For 8 point defects in crystals that contain manganese, the maximum atomic spin moment, substitution energy and maximum gap near the Fermi level were calculated with PBEsol using VASP, and the results are given below.

| crystal | crystal structure | defect | max. spin moment of an atom (μB) | substitution energy (eV) | max. gap near the Fermi level (eV) |
|---|---|---|---|---|---|
| MnNiHO3 | Cmc2_1 | Au-doped, cell of 24 atoms | 3.5 | 4.06 | 0.5 |
| MgMn4O6 | P-1 | Ru-doped, cell of 33 atoms | 4.1 | 2.56 | 0.3 |
| MnSe | rock salt | Sb-doped, cell of 28 atoms | 4.1 | 1.32 | 0.4 |
| Mn3O4 | I4_1/amd | Fe-doped, cell of 28 atoms | 4.0 | 0.72 | 0.2 |
| MnWO4 | P2/c | Mo-doped, cell of 24 atoms | 4.3 | 0.55 | 0.2 |
| MnGeO3 | R-3 | Sn-doped, cell of 40 atoms | 4.4 | 0.52 | 0.8 |
| MnMoO4 | P2/c | Ga-doped, cell of 24 atoms | 4.1 | −0.16 | 0.2 |
| MnZnO3 | R32 | Pr-doped, cell of 40 atoms | 2.6 | −3.47 | 0.5 |

No clear relation between maximum atomic spin moment and maximum gap near the Fermi level was seen in this table.